Below are 9 crystals that contain cadmium. Their minimum direct gap and volume per atom were calculated using PBEsol as implemented in Quantum ESPRESSO. The mean atomic mass is not a calculated result but follows from the formula.

\begin{tabular}{lrrrr}
\hline
crystal & structure & minimum direct gap (eV) & mean atomic mass (u) & volume per atom (Å³) \\
\hline
Ba2CdHgTe4 & Pmn2\_1 & 0.88 & 137.3 & 36.36 \\
CdHg2Se3 & C2 & 0.79 & 125.1 & 25.37 \\
Mg2CdHgTe4 & Cm & 0.93 & 109.0 & 33.93 \\
ZnCd5S6 & R3 & 1.16 & 68.3 & 23.78 \\
Be5CdSe6 & P3m1 & 1.42 & 52.6 & 18.52 \\
MgCdS2 & Cm & 1.98 & 50.2 & 23.62 \\
MgCdF4 & Cmmm & 4.28 & 35.5 & 13.14 \\
ZnAl4CdO8 & F-43m & 3.19 & 29.6 & 10.05 \\
CdH2O2 & Cm & 1.61 & 29.3 & 9.82 \\
\hline
\end{tabular}

Crystals with a larger volume per atom tend to have a higher mean atomic mass as well. Not every pair fits. Mg2CdHgTe4 has a volume per atom of 33.93 Å³ and CdHg2Se3 one of 25.37 Å³, yet the mean atomic mass of Mg2CdHgTe4 (109.0 u) is lower than that of CdHg2Se3 (125.1 u). The mean volume per atom is 31.89 Å³ for the 3 crystals that contain mercury and 16.49 Å³ for the others.